Mean nearest-neighbour distance and minimum optical phonon frequency of crystals that contain tellurium from calculation

Below are the calculated mean nearest-neighbour distance and minimum optical phonon frequency of 7 crystals that contain tellurium. All values come from AM05 calculations in SIESTA.

| crystal | structure | mean nearest-neighbour distance (Å) | min. optical phonon at Γ (cm⁻¹) |
|---|---|---|---|
| NaAgHgTe2 | P-4m2 | 2.8725 | 27 |
| NaLiSc2Te4 | P4/mmm | 2.9039 | -40 |
| Sn3Te2Se | P-3m1 | 3.0937 | 20 |
| NaLiHgTe2 | P-4m2 | 2.8956 | 30 |
| Hg2TeSe | P3m1 | 2.7388 | 17 |
| Pb2TeSe | P3m1 | 3.0253 | 29 |
| NaSc2AgTe4 | P4/mmm | 2.9470 | -53 |

Among these crystals, the minimum optical phonon frequency is highest for NaLiHgTe2, at 30 cm⁻¹, and lowest for NaSc2AgTe4, at -53 cm⁻¹. The mean nearest-neighbour distance does not follow the minimum optical phonon frequency in any clear way here. Of the crystals in the table, 3 contain mercury. Their mean minimum optical phonon frequency is 25 cm⁻¹, while the others average -11 cm⁻¹. In the table of phonon frequencies, imaginary modes are listed as negative values. A structure with such a mode is not stable in the form given.